Results for films that contain phosphorus: electron affinity and band gap

The following 6 films that contain phosphorus were calculated with RPBE in SIESTA, and the table gives their electron affinity and band gap.

| crystal | crystal structure | film | electron affinity (eV) | band gap (eV) |
|---|---|---|---|---|
| GaAlP2(11-20) | R3m | 5.8 Å | 4.8 | 0.623 |
| InBP2(11-20) | R3m | 7.4 Å | 4.1 | 0.670 |
| Ga3SbP2(010) | Imm2 | 12.2 Å | 3.7 | 0.714 |
| In3AsP2(010) | Imm2 | 6.4 Å | 4.2 | 0.728 |
| Al2PN(11-20) | R3m | 6.9 Å | 3.7 | 1.433 |
| ZnP2O6(001) | C2/c | 7.1 Å | 4.5 | 1.950 |

In these data the electron affinity is not a useful indicator of the band gap.